## Results for oxygen interstitials in crystals that contain oxygen: defect formation energy and gap between filled and empty levels

This table gives the defect formation energy and gap between filled and empty levels for 20 oxygen interstitials in crystals that contain oxygen. The values come from calculations with PBE, done in GPAW.

```
crystal,crystal structure,defect,defect formation energy (eV),gap between filled and empty levels (eV)
SnO2,P4_2/mnm,"O interstitial, cell of 25 atoms",2.386,0.787
TaNO,P2_1/c,"O interstitial, cell of 25 atoms",1.887,1.625
LuYTa2O8,C2,"O interstitial, cell of 25 atoms",1.523,3.598
ZrHfSi2O8,I-4m2,"O interstitial, cell of 37 atoms",2.512,3.856
ZnO,wurtzite,"O interstitial, cell of 37 atoms",4.646,0.566
ZrHfGe2O8,I-4,"O interstitial, cell of 25 atoms",2.345,3.932
Ba2LaNbO6,C2/m,"O interstitial, cell of 31 atoms",0.540,3.044
TaInSi2O8,I-4m2,"O interstitial, cell of 37 atoms",2.577,3.074
MgO,wurtzite,"O interstitial, cell of 37 atoms",6.736,3.253
Mg3ZnO4,R-3m,"O interstitial, cell of 33 atoms",2.434,2.975
HfTiSi2O8,Cmmm,"O interstitial, cell of 25 atoms",1.748,1.903
Al2CuAgO4,P-6m2,"O interstitial, cell of 33 atoms",0.852,0.000
Al4SiO8,C2/m,"O interstitial, cell of 27 atoms",2.326,3.998
HfO2,Pbca,"O interstitial, cell of 25 atoms",1.429,3.905
Mg2SiGeO6,Cm,"O interstitial, cell of 31 atoms",1.166,3.303
Sc2AlInO6,R3,"O interstitial, cell of 41 atoms",2.022,3.223
YTaO4,P2/c,"O interstitial, cell of 25 atoms",1.348,3.881
GeSnO4,Cmmm,"O interstitial, cell of 25 atoms",2.087,0.991
SiO2,P4_2/mnm,"O interstitial, −3.6% biaxial strain in the (001) plane, cell of 25 atoms",9.915,5.357
Si2GeSnO8,C2,"O interstitial, cell of 25 atoms",1.663,2.516
```

The defect formation energy ranges from 0.540 eV for the O interstitial in Ba2LaNbO6 to 9.915 eV for the O interstitial in SiO2. Knowing the defect formation energy of a crystal here says little about its gap between filled and empty levels.